# Crystals of four elements compared by volume per atom, formation energy, maximum zone-centre phonon frequency without LO shift and refractive index

Here we compare 8 crystals of four elements. We calculate their volume per atom, formation energy, maximum zone-centre phonon frequency without LO shift and refractive index with PBEsol, using the unnamed code.

\begin{tabular}{lrrrr}
\hline
crystal & volume per atom (Å³) & formation energy (eV/atom) & max. phonon at Γ, no LO shift (cm⁻¹) & long-wavelength refractive index \\
\hline
Cs4GeSnCl12 (R-3m) & 30.25 & -1.560 & 318.4 & 1.728 \\
ZnAlGaSe4 (I-4) & 23.55 & -0.707 & 365.3 & 2.692 \\
ZnAlPSe (R3m) & 21.27 & -0.618 & 434.2 & 2.792 \\
ZnBe3SeS3 (R3m) & 16.09 & -0.909 & 614.8 & 2.417 \\
KLaTi2O6 (Amm2) & 11.77 & -3.152 & 736.8 & 2.535 \\
Mg2SiGeO6 (C2/m) & 8.68 & -2.391 & 766.0 & 1.927 \\
TiGeN2O (Cc) & 15.42 & -1.213 & 874.8 & 2.220 \\
NaLi3H8N4 (C2) & 8.83 & -0.506 & 3395.2 & 1.640 \\
\hline
\end{tabular}

The volume per atom and the maximum zone-centre phonon frequency without LO shift mostly move in opposite directions in this table. Compare TiGeN2O and KLaTi2O6. The volume per atom of TiGeN2O is larger, 15.42 Å³ against 11.77 Å³, but its maximum zone-centre phonon frequency without LO shift is higher: 874.8 cm⁻¹ against 736.8 cm⁻¹.

Of all entries, NaLi3H8N4 shows the highest maximum zone-centre phonon frequency without LO shift (3395.2 cm⁻¹), while Cs4GeSnCl12 shows the lowest maximum zone-centre phonon frequency without LO shift (318.4 cm⁻¹). Mg2SiGeO6 and NaLi3H8N4 have nearly the same volume per atom, 8.68 Å³ and 8.83 Å³, yet their maximum zone-centre phonon frequency without LO shift differs clearly: 766.0 cm⁻¹ against 3395.2 cm⁻¹.